Minimum direct gaps of crystals that contain zirconium

For 13 crystals that contain zirconium I calculated the minimum direct gaps with PBE0, running the calculations in VASP 6.6.1. The table lists the results. The structures used here had already been relaxed with r2SCAN. The mean atomic mass is not a result of the calculations. It follows directly from each formula.

```
crystal                mean atomic mass (u)  minimum direct gap (eV)
ZrHf3O8 (P-4m2)                          63                      6.8
Sr2ZrSnO6 (I4/m)                         48                      6.6
ZrZnO3 (R-3)                             41                      6.4
ZrO2 (fluorite)                          41                      6.1
ZrO2 (rutile)                            41                      6.0
ZrSi2GeO8 (P-1)                          29                      5.2
ZrHfTiPb3O9 (P3m1)                       72                      4.9
ZrTiPb2O6 (Fm-3m)                        65                      4.7
ZrTiO4 (Pmmm)                            34                      4.2
Ba3ZrTi2O9 (P4mm)                        50                      4.1
ZrSiC2 (R3m)                             36                      2.4
ZrPdGe (half-Heusler)                    90                      2.4
ZrC (zinc blende)                        52                      1.6
```

I could not find a clear link between the minimum direct gap and the mean atomic mass in these data. The 10 crystals that contain oxygen have a mean minimum direct gap of 5.5 eV, the others one of 2.1 eV.